Calculated values of surface energy and mean nearest-neighbour distance are given below for 12 films with (11-20) faces. All calculations used MACE-MPA-0 and were run in MACE.

```
crystal          crystal structure    film  surface energy (J/m²)  mean nearest-neighbour distance (Å)
Zn2SeS(11-20)                  R3m   4.0 Å                    0.3                               2.3138
LiInS2(11-20)                  R3m   7.5 Å                    0.3                               2.4692
MgZnSeS(11-20)                 R3m   8.0 Å                    0.4                               2.3916
AlInSbAs(11-20)               P3m1  10.8 Å                    0.5                               2.5596
Sr2N(11-20)                   R-3m   5.7 Å                    0.6                               2.4061
SrCaO2(11-20)                P-6m2   6.8 Å                    0.9                               2.2984
AlInO3(11-20)                  R3m   8.1 Å                    1.1                               1.9044
AlNi(11-20)                   P3m1   6.8 Å                    1.4                               2.3675
TaC(11-20)                 WC type   7.6 Å                    2.3                               2.1733
ZrNbCN(11-20)                  R3m   8.0 Å                    2.5                               2.1553
TiCrC2(11-20)                 R-3m   7.3 Å                    2.7                               1.9797
Ti3WC4(11-20)                 R-3m   6.1 Å                    3.1                               2.0537
```

A higher surface energy tends to go with a smaller mean nearest-neighbour distance, although not in every case. Sr2N(11-20) and Zn2SeS(11-20) are an exception: the surface energy of Sr2N(11-20) is higher (0.6 J/m² against 0.3 J/m²), but its mean nearest-neighbour distance of 2.4061 Å is larger than that of Zn2SeS(11-20) (2.3138 Å). Splitting the table, the 4 crystals that contain carbon give a mean surface energy of 2.6 J/m² and the others 0.7 J/m².